Using SG4 in VASP, we obtain the maximum zone-centre phonon frequency without LO shift, mean nearest-neighbour distance and density of 7 crystals that contain mercury. The table below lists the results. The mean atomic mass is given by the formula and is not a calculated result.

| crystal | structure | max. phonon at Γ, no LO shift (cm⁻¹) | mean nearest-neighbour distance (Å) | mean atomic mass (u) | density (g/cm³) |
|---|---|---|---|---|---|
| HgTe | zinc blende | 109.62 | 2.821 | 164.09 | 7.884 |
| Hg3PbTe4 | P-43m | 120.83 | 2.874 | 164.92 | 7.295 |
| ZnHg3Te4 | P-43m | 166.68 | 2.711 | 147.19 | 7.459 |
| GaAgHg2Te4 | I-42m | 194.76 | 2.697 | 136.15 | 7.048 |
| GaHgSbTe | R3m | 209.05 | 2.673 | 129.92 | 6.907 |
| GaHgSbSe | R3m | 229.26 | 2.554 | 117.76 | 6.841 |
| MgHg3Te4 | P-43m | 243.23 | 2.801 | 142.06 | 6.892 |

Hg3PbTe4 has the largest mean nearest-neighbour distance in the table, 2.874 Å, and GaHgSbSe has the smallest, 2.554 Å. Where the mean nearest-neighbour distance is larger, the mean atomic mass is mostly higher too. The tendency does not hold for MgHg3Te4 and ZnHg3Te4. With 2.801 Å against 2.711 Å, MgHg3Te4 has the larger mean nearest-neighbour distance, yet its mean atomic mass is lower: 142.06 u against 147.19 u.

Calculations of this kind do not show whether all of these crystals can be made, and some of them exist only on paper.